Calculated band gaps of crystals that contain tellurium

For 13 crystals that contain tellurium, the band gaps were calculated with HSE06+D3(BJ). The program used was VASP. The table below shows the results. All structures had first been relaxed with r2SCAN+D3(BJ). The properties were then calculated with another method. Unlike the other columns, the mean atomic mass is fixed by the formula and needs no calculation.

| crystal | structure | band gap (eV) | mean atomic mass (u) |
|---|---|---|---|
| TiTe3 | P2_1/m | 0.00 | 108 |
| Ti2VTe2S4 | C2/m | 0.00 | 59 |
| HfTe2 | R-3m | 0.00 | 145 |
| MoTe2 | P2_1/m | 0.00 | 117 |
| Sb4Te5Se | P2/m | 0.30 | 120 |
| BiSb3Te6 | Pm | 0.55 | 134 |
| Bi2Sb2Te3S3 | Cm | 0.71 | 114 |
| SiTe2 | Ibam | 0.83 | 94 |
| Bi2Te3 | R-3m | 0.86 | 160 |
| InTe | R-3m | 0.92 | 121 |
| GaTe | R3m | 0.98 | 99 |
| Te2C | Pbcn | 1.34 | 89 |
| AsTeI | P3m1 | 1.42 | 110 |

In this table, the mean atomic mass and the band gap show no clear relation. Compare TiTe3 and AsTeI. Their mean atomic masses are close, 108 u against 110 u. Their band gaps are not: 0.00 eV against 1.42 eV.